The table lists bulk modulus, Poisson's ratio, mean nearest-neighbour distance and elastic constant C44 for 10 crystals of space group P3m1. All values were obtained from MACE-MPA-0 calculations in MACE.

| crystal | bulk modulus (GPa) | Poisson's ratio | mean nearest-neighbour distance (Å) | C44 (GPa) |
|---|---|---|---|---|
| MgZn2CdTe4 | 39.8 | 0.325 | 2.7483 | 13.1 |
| In2AsP | 58.6 | 0.314 | 2.6103 | 22.5 |
| Zn8Se3S5 | 63.6 | 0.301 | 2.3857 | 24.9 |
| Al2CuPt2 | 145.7 | 0.367 | 2.5166 | 33.9 |
| LaEuO3 | 101.7 | 0.342 | 2.3997 | 50.6 |
| NbCrN2 | 182.0 | 0.357 | 1.9211 | 55.4 |
| CoCuPd | 161.0 | 0.323 | 2.5628 | 58.1 |
| CoCuPt | 184.2 | 0.324 | 2.5680 | 58.6 |
| TiCrMoN3 | 235.0 | 0.371 | 2.0775 | 77.7 |
| Nb4MoCN4 | 364.3 | 0.335 | 2.2132 | 96.4 |

The highest elastic constant C44 in the table belongs to Nb4MoCN4 (96.4 GPa), the lowest to MgZn2CdTe4 (13.1 GPa). The data show a tendency for elastic constant C44 to be higher where bulk modulus is higher. For Al2CuPt2 and LaEuO3, the trend is reversed: 145.7 GPa against 101.7 GPa in bulk modulus, but 33.9 GPa against 50.6 GPa in elastic constant C44, so the elastic constant C44 of Al2CuPt2 is lower.